Table 1 lists the ionisation energy, minimum direct gap and surface energy of 17 films with (100) faces, calculated at the r2SCAN level with the unnamed code.

| crystal | crystal structure | film | ionisation energy (eV) | minimum direct gap (eV) | surface energy (J/m²) |
|---|---|---|---|---|---|
| SiO2(100) | rutile | 8.4 Å | 9.066 | 5.6 | 1.34 |
| GeO2(100) | rutile | 11.1 Å | 8.784 | 2.9 | 1.19 |
| SnSiO4(100) | I-4 | 13.1 Å | 8.318 | 3.2 | 0.82 |
| MgTaNbO6(100) | P-42_1m | 7.1 Å | 8.230 | 3.3 | 1.19 |
| BiVO4(100) | I4_1/amd | 11.0 Å | 7.661 | 2.8 | 0.38 |
| LaClO(100) | P4/nmm | 4.1 Å | 7.208 | 5.2 | 0.54 |
| YTaO4(100) | P2_1 | 5.1 Å | 6.980 | 3.6 | 1.22 |
| MgZn4S5(100) | Imm2 | 3.8 Å | 6.464 | 3.5 | 0.46 |
| Mg2ZnCdSe4(100) | I-42m | 14.8 Å | 6.224 | 0.9 | 1.14 |
| ZrO2(100) | P4_2/nmc | 7.2 Å | 6.177 | 4.1 | 1.20 |
| InTlS2(100) | I4/mcm | 3.9 Å | 5.913 | 1.8 | 0.24 |
| LiInO2(100) | I4_1/amd | 10.8 Å | 5.626 | 2.6 | 0.90 |
| GaInSb2(100) | Pmn2_1 | 4.5 Å | 5.050 | 1.5 | 0.40 |
| In2BAs3(100) | Imm2 | 9.8 Å | 5.036 | 1.1 | 0.41 |
| Sc3Al2N5(100) | C2/m | 3.5 Å | 4.976 | 1.2 | 2.25 |
| Y2ScInN4(100) | I-4m2 | 7.2 Å | 3.705 | 1.5 | 1.09 |
| ThAgPO(100) | P4/nmm | 7.9 Å | 3.299 | 0.3 | 1.45 |

A higher ionisation energy is, for most entries, accompanied by a larger minimum direct gap. Exceptions do occur. GeO2(100) has a higher ionisation energy than ZrO2(100) (8.784 eV against 6.177 eV), yet its minimum direct gap is smaller (2.9 eV against 4.1 eV).

In Mg2ZnCdSe4(100) and GaInSb2(100) we find one more exception: Mg2ZnCdSe4(100) has the higher ionisation energy (6.224 eV vs. 5.050 eV), while its minimum direct gap is smaller (0.9 eV vs. 1.5 eV). The minimum direct gap ranges from 0.3 eV for ThAgPO(100) to 5.6 eV for SiO2(100).